Tabulated longitudinal speed of sound, density and Poisson's ratio for crystals of space group P3m1

Here we turn to 19 crystals of space group P3m1. Their longitudinal speed of sound, density and Poisson's ratio, as listed in the table, come from calculations with PET-MAD-S 1.6 performed in UPET 0.3.1.

| crystal | longitudinal speed of sound (km/s) | density (g/cm³) | Poisson's ratio |
|---|---|---|---|
| K3NaAu8 | 2.948 | 10.7 | 0.340 |
| Cd5Hg3SeS7 | 3.589 | 5.8 | 0.387 |
| ZnCdSe2 | 3.849 | 5.4 | 0.329 |
| MgZn2Hg3S6 | 3.901 | 5.6 | 0.359 |
| Cd4SeS3 | 3.951 | 5.0 | 0.380 |
| MgHgS2 | 3.980 | 4.9 | 0.367 |
| Al3In3Sb4As2 | 4.113 | 4.9 | 0.290 |
| Zn2HgS3 | 4.250 | 5.5 | 0.341 |
| Zn4TeSe2S | 4.357 | 5.1 | 0.291 |
| In4AsP3 | 4.528 | 4.9 | 0.302 |
| Ga6SbAs3N2 | 4.686 | 5.6 | 0.309 |
| Zn4SeS3 | 5.078 | 4.5 | 0.301 |
| InB5Sb4As2 | 5.412 | 5.9 | 0.233 |
| TiAl2Cu | 5.610 | 4.6 | 0.331 |
| MgSnN2 | 6.477 | 5.0 | 0.282 |
| Al2BSbP2 | 6.661 | 3.5 | 0.240 |
| Zr2MoCN2 | 7.346 | 7.5 | 0.288 |
| Al3Ga3AsN5 | 7.400 | 4.9 | 0.281 |
| TiMo3CN3 | 7.617 | 8.0 | 0.246 |

No clear relation between density and longitudinal speed of sound emerges from this table. No crystal in the table exceeds K3NaAu8 in density (10.7 g/cm³), and none falls below Al2BSbP2 (3.5 g/cm³). A mean density of 4.5 g/cm³ holds for the 4 crystals that contain aluminium, and one of 6.0 g/cm³ for all other entries. Between Zn4TeSe2S and MgSnN2, the density hardly differs (5.1 g/cm³ compared with 5.0 g/cm³), while the longitudinal speed of sound differs markedly (4.357 km/s compared with 6.477 km/s).